Below are calculated volume per atom, minimum direct gap and formation energy for 8 crystals that contain aluminium. The values come from vdW-DF-cx calculations run in SIESTA 5.4.2.

```
crystal     structure  volume per atom (Å³)  minimum direct gap (eV)  formation energy (eV/atom)
AlGaB2N4         Amm2                  8.35                    3.214                      -1.098
AlGaCu2O4       P-3m1                 10.61                    2.025                      -1.802
ScAlIn2N4         R3m                 11.40                    1.514                      -0.911
NbAlBr2N2          Pm                 17.40                    1.878                      -1.174
BaAlSiH          P3m1                 20.74                    1.204                      -0.585
LiAlSe2           R3m                 23.34                    0.761                      -0.994
Al2InSbAs2       P3m1                 27.39                    0.288                      -0.275
Al2TeSe         P-3m1                 28.00                    1.465                      -0.532
```

Al2TeSe marks the upper end of the volume per atom range with 28.00 Å³, and AlGaB2N4 the lower end with 8.35 Å³. A larger volume per atom mostly goes with a smaller minimum direct gap. Compare Al2TeSe and LiAlSe2: volume per atom 28.00 Å³ and 23.34 Å³, minimum direct gap 1.465 eV and 0.761 eV. Despite the larger volume per atom, Al2TeSe has the larger minimum direct gap. The 3 crystals that contain nitrogen have a mean volume per atom of 12.38 Å³. For the others, the mean is 22.02 Å³.